**Computed elastic constant C12, Young's modulus, Poisson's ratio and transverse speed of sound of crystals of space group Pm-3m**

This table holds calculated elastic constant C12, Young's modulus, Poisson's ratio and transverse speed of sound for 11 crystals of space group Pm-3m. The calculations used PBEsol and were run in GPAW.

```
crystal   C12 (GPa)  Young's modulus (GPa)  Poisson's ratio  transverse speed of sound (km/s)
Sr3BiP            6                  56.34           0.2166                              2.27
CaB6              9                 213.57           0.2676                              5.83
Ca3GeSe4         18                  84.22           0.2452                              2.80
MgSn3S4          18                  83.25           0.2776                              2.63
Ba3GeO           20                  67.79           0.2307                              2.24
Sr3SnO           25                  92.71           0.1855                              2.79
Fe4N            106                 181.43           0.3259                              2.96
Hf3VC4          112                 455.66           0.2075                              4.07
Ti3VC4          130                 486.22           0.2136                              6.19
Fe3SnC          130                 381.30           0.2553                              4.10
Co4N            157                 306.91           0.3098                              3.74
```

- The transverse speed of sound and the Young's modulus tend to move together in this set: crystals with a higher transverse speed of sound usually have a higher Young's modulus.
- The tendency does not hold for CaB6 and Hf3VC4. With 5.83 km/s against 4.07 km/s, CaB6 has the higher transverse speed of sound, but its Young's modulus, 213.57 GPa, is lower than that of Hf3VC4, 455.66 GPa.
- The mean Young's modulus is 441.06 GPa for the 3 crystals that contain carbon and 135.78 GPa for all other crystals in the table.